### Calculated c-axis phonon-limited resistivity at 300 K and mean nearest-neighbour distance of crystals that contain tellurium

The following table gives c-axis phonon-limited resistivity at 300 K and mean nearest-neighbour distance for 16 crystals that contain tellurium. Each value is a calculated one. The method is r2SCAN, and the program is the unnamed code.

```
crystal            c-axis phonon-limited resistivity at 300 K (μΩ cm)  mean nearest-neighbour distance (Å)
CoTe (NiAs type)                                                   20                                 2.60
PdTeSe (P3m1)                                                      30                                 2.62
SiTe2 (CdI2 type)                                                1084                                 2.72
RhTe (NiAs type)                                                   23                                 2.73
Sc2AsTe (R-3m)                                                     47                                 2.78
PdTe (NiAs type)                                                   21                                 2.81
Sc2TeSe (R-3m)                                                    187                                 2.77
PdTe2 (CdI2 type)                                                  27                                 2.72
TiPdTe4 (P-3m1)                                                   114                                 2.74
PdPtTe4 (P-3m1)                                                    29                                 2.71
LaTe (NiAs type)                                                   25                                 3.28
PtTeSe (P3m1)                                                      50                                 2.61
NiTe (NiAs type)                                                   16                                 2.65
NiTeSe (P3m1)                                                      26                                 2.47
NiTe2 (CdI2 type)                                                  27                                 2.58
CoTe2 (CdI2 type)                                                  51                                 2.54
```

The c-axis phonon-limited resistivity at 300 K is highest for SiTe2, at 1084 μΩ cm. It is lowest for NiTe, at 16 μΩ cm. Knowing the c-axis phonon-limited resistivity at 300 K of a crystal here says little about its mean nearest-neighbour distance. Along NiTeSe 26 μΩ cm, PdTeSe 30 μΩ cm, PtTeSe 50 μΩ cm, only one element is replaced, each time by the next one down its group. Each step raises the c-axis phonon-limited resistivity at 300 K.